### Computed maximum zone-centre phonon frequency without LO shift, mean nearest-neighbour distance and minimum optical phonon frequency for crystals of space group R-3

Listed below are the maximum zone-centre phonon frequency without LO shift, mean nearest-neighbour distance and minimum optical phonon frequency of 9 crystals of space group R-3. All values are calculated, with MACE-MPA-0 as the method and MACE as the program.

\begin{tabular}{lrrr}
\hline
crystal & max. phonon at Γ, no LO shift (cm⁻¹) & mean nearest-neighbour distance (Å) & min. optical phonon at Γ (cm⁻¹) \\
\hline
Ni5CuSe6 & 183 & 2.5049 & 59.10 \\
GaInS3 & 320 & 2.4642 & 60.42 \\
La2ZrZnO6 & 660 & 2.1631 & -66.45 \\
La2PtSnO6 & 526 & 2.1611 & -70.25 \\
LaIrPb2O6 & 611 & 2.1472 & 47.86 \\
ZrCdO3 & 595 & 2.1159 & 102.39 \\
Li2NbOsN6 & 814 & 2.0422 & -179.04 \\
Y2TeO6 & 741 & 1.9969 & 120.33 \\
FeCuC2O6 & 1315 & 1.4695 & 97.33 \\
\hline
\end{tabular}

The largest mean nearest-neighbour distance in the table belongs to Ni5CuSe6 (2.5049 Å), the smallest to FeCuC2O6 (1.4695 Å). On the whole, mean nearest-neighbour distance and maximum zone-centre phonon frequency without LO shift move in opposite directions across the table, although individual crystals depart from this. One departure from the trend concerns La2ZrZnO6 and ZrCdO3. With a mean nearest-neighbour distance of 2.1631 Å, La2ZrZnO6 lies above ZrCdO3 at 2.1159 Å, but its maximum zone-centre phonon frequency without LO shift, 660 cm⁻¹, is higher than that of ZrCdO3, 595 cm⁻¹. Any negative entry in the table of phonon frequencies should be read as an imaginary frequency. Such a value indicates that the structure, as given, is not stable. Calculations of this type do not indicate whether each of these crystals can be synthesised. Some are known only on paper.